**Values of surface energy and mean nearest-neighbour distance for films with (001) faces that contain silicon**

The table lists the surface energy and mean nearest-neighbour distance of 11 films with (001) faces that contain silicon, calculated with SevenNet-0 in SevenNet 0.13.0.

```
crystal       crystal structure    film  surface energy (J/m²)  mean nearest-neighbour distance (Å)
TiSi(001)                  Pnma  10.0 Å                    2.0                                 2.47
ZrSi2(001)                 Cmcm   9.1 Å                    1.7                                 2.54
Re2SiGe(001)               P2_1   9.7 Å                    1.5                                 2.42
Al4SiO8(001)               C2/m   7.4 Å                    1.4                                 1.79
HfTiSi4(001)               P2/c   9.1 Å                    1.3                                 2.53
TiSi2(001)                 Fddd   8.6 Å                    1.2                                 2.52
CoNiSi4(001)               C2/m  19.2 Å                    1.2                                 2.30
RuSi(001)                 P2_13   7.0 Å                    1.2                                 2.38
Si(001)                I4_1/amd   4.6 Å                    0.8                                 2.41
NiSi(001)                 P2_13   6.8 Å                    0.7                                 2.31
SrSi2(001)               P4_132   4.9 Å                    0.5                                 2.67
```

No clear relation between mean nearest-neighbour distance and surface energy emerges from the table. The mean nearest-neighbour distance hardly separates Re2SiGe(001) from Si(001), at 2.42 Å and 2.41 Å, while the surface energy does, at 1.5 J/m² and 0.8 J/m².